### Data for point defects in crystals that contain tellurium: outward shift of the neighbours, maximum shift of a host atom and maximum gap near the Fermi level

For each of 12 point defects in crystals that contain tellurium, the table gives the outward shift of the neighbours, maximum shift of a host atom and maximum gap near the Fermi level as calculated with rev-vdW-DF2 in VASP.

| crystal | crystal structure | defect | mean outward shift of neighbours (Å) | max. shift of a host atom (Å) | max. gap near the Fermi level (eV) |
|---|---|---|---|---|---|
| WMo3Te3Se5 | P3m1 | Se-on-Te antisite (site 1 of 3), cell of 36 atoms | −0.1 | 0.1 | 0.452 |
| Ge2As2Te5 | P-3m1 | As vacancy, cell of 35 atoms | 0.0 | 0.3 | 0.361 |
| WMoTe2SeS | Cm | Mo-on-W antisite (site 2 of 2), cell of 24 atoms | 0.0 | 0.0 | 0.666 |
| MoTe2 | P6_3/mmc | Mo-on-Te antisite, +1% biaxial strain in the (0001) plane, cell of 24 atoms | −0.1 | 0.1 | 0.248 |
| WMoTe3Se | P3m1 | W-on-Mo antisite, cell of 24 atoms | 0.0 | 0.0 | 0.653 |
| Mo2Te2SeS | P3m1 | S-on-Se antisite, cell of 24 atoms | 0.0 | 0.0 | 0.493 |
| WTe2 | P6_3/mmc | Te vacancy, −1.5% biaxial strain in the (0001) plane, cell of 23 atoms | −0.2 | 0.2 | 0.249 |
| WMoTe2Se2 | P3m1 | Se-on-Te antisite (next to 3 Mo), cell of 24 atoms | 0.0 | 0.0 | 0.561 |
| WMo3Te8 | Imm2 | W-on-Mo antisite (site 1 of 2), cell of 24 atoms | 0.0 | 0.0 | 0.744 |
| W2TeSe3 | P3m1 | W-on-Te antisite, cell of 24 atoms | −0.2 | 0.2 | 0.303 |
| W2Te3Se | P3m1 | Se vacancy, cell of 23 atoms | −0.1 | 0.1 | 0.408 |
| W3MoTe3Se5 | P3m1 | Se-on-Te antisite (site 2 of 3), cell of 36 atoms | −0.1 | 0.1 | 0.334 |

The maximum gap near the Fermi level ranges from 0.248 eV for the Mo-on-Te antisite in MoTe2 to 0.744 eV for the W-on-Mo antisite in WMo3Te8. The table shows a broad inverse relation between maximum shift of a host atom and maximum gap near the Fermi level: a larger maximum shift of a host atom usually accompanies a smaller maximum gap near the Fermi level. An exception is the As vacancy in Ge2As2Te5: its maximum shift of a host atom is larger than that of the Mo-on-Te antisite in MoTe2 (0.3 Å against 0.1 Å), yet its maximum gap near the Fermi level is larger (0.361 eV against 0.248 eV). Mean maximum gap near the Fermi level: 0.519 eV for the 8 crystals that contain molybdenum, 0.330 eV for the rest.